Table of shear modulus and transverse speed of sound for crystals of four elements

Calculated here with PET-OMat-S in UPET: shear modulus and transverse speed of sound of 10 crystals of four elements, one row per crystal. Unlike the other columns, the mean atomic mass was not obtained from the calculations. It follows from the formula.

```
crystal       structure  mean atomic mass (u)  shear modulus (GPa)  transverse speed of sound (km/s)
CdSnTeS          P4/mmm                 97.69                 23.1                               2.0
ZrHfRuN3           P3m1                 68.80                133.3                               3.6
Al2CuAsSe2        I-4m2                 58.40                 31.9                               2.7
Co2Ni2SiGe         P3m1                 55.99                 44.5                               2.3
Al5InAs5P            Cm                 54.61                 37.8                               3.2
K3Bi2SbO9        P4/mmm                 53.40                 72.2                               3.5
Co2NiPd2Si10       Immm                 44.68                 32.5                               2.5
Mg2ZnCdO4          R-3m                 36.30                 71.1                               3.6
AlBAsN              R3m                 31.68                 96.7                               4.8
ScAl2GaN4         P-42m                 28.08                 78.6                               4.5
```

As a rule, though with exceptions, the shear modulus is higher in crystals whose transverse speed of sound is higher. Compared with Co2Ni2SiGe, Al2CuAsSe2 has a higher transverse speed of sound, 2.7 km/s against 2.3 km/s, and nevertheless a lower shear modulus, 31.9 GPa against 44.5 GPa.